Below are band gap, mean nearest-neighbour distance and layer spacing for 6 sheets that contain sulfur. The values come from r2SCAN+D4 calculations run in the unnamed code.

| crystal | form | band gap (eV) | mean nearest-neighbour distance (Å) | layer spacing (Å) |
|---|---|---|---|---|
| Cu2SO4 | 2 layers | 1.93 | 1.59 | 3.565 |
| Bi4SeS5 | 3 layers | 0.81 | 2.78 | 9.530 |
| In2SeS | 2 layers | 1.66 | 2.58 | 8.176 |
| In6Te2Se3S | 2 layers | 1.44 | 2.64 | 8.710 |
| GaInS2 | 3 layers | 1.45 | 2.43 | 8.041 |
| InS | 5 layers | 2.02 | 2.55 | 4.322 |

Of all entries, Bi4SeS5 shows the largest layer spacing (9.530 Å) and Cu2SO4 the smallest (3.565 Å). Mean nearest-neighbour distance and layer spacing tend to rise together. A larger mean nearest-neighbour distance usually comes with a larger layer spacing.

InS and GaInS2 go against this. InS has the larger mean nearest-neighbour distance (2.55 Å against 2.43 Å), yet its layer spacing is smaller: 4.322 Å against 8.041 Å. Of the crystals listed, 3 contain selenium. For them the layer spacing averages 8.805 Å. The remaining crystals average 5.309 Å.